Change in volume per atom and substitution energy of silicon-doped crystals

For 10 silicon-doped crystals, the change in volume per atom and substitution energy were calculated with SevenNet-l3i5, using SevenNet 0.13.0, and the results are collected in the following table.

| crystal | crystal structure | defect | change in volume (%) | substitution energy (eV) |
|---|---|---|---|---|
| Sc2Ge2O7 | C2/m | Si-doped, cell of 33 atoms | -1.6 | -3.4 |
| Ge | P6_3/mmc | Si-doped, cell of 36 atoms | -0.5 | 0.0 |
| Ga3In2Sb2As3 | R3m | Si-doped, cell of 30 atoms | -1.9 | 0.4 |
| BP | wurtzite | Si-doped, cell of 36 atoms | 0.3 | 1.1 |
| ZnSnP2 | P-4m2 | Si-doped, cell of 32 atoms | 0.5 | 1.1 |
| GaInAsP | R3m | Si-doped, cell of 28 atoms | 0.8 | 1.3 |
| Ge2SnN4 | Imma | Si-doped, cell of 28 atoms | 8.2 | 1.7 |
| Al2Ga4As3P3 | Pm | Si-doped, cell of 24 atoms | 1.3 | 1.7 |
| ZnS | zinc blende | Si-doped, cell of 32 atoms | 0.4 | 2.2 |
| C | diamond | Si-doped, cell of 54 atoms | 2.3 | 5.0 |

In general, a higher substitution energy goes together with a larger change in volume per atom. Not every pair follows this pattern. For Si-doped ZnS the substitution energy is 2.2 eV and for Si-doped GaInAsP it is 1.3 eV, so Si-doped ZnS has the higher substitution energy, yet the change in volume per atom of Si-doped ZnS, 0.4 %, is smaller than the 0.8 % of Si-doped GaInAsP. The change in volume per atom ranges from -1.9 % for Si-doped Ga3In2Sb2As3 to 8.2 % for Si-doped Ge2SnN4.

Only neutral defects are treated, and the exchange of atoms is taken with respect to the pure elements.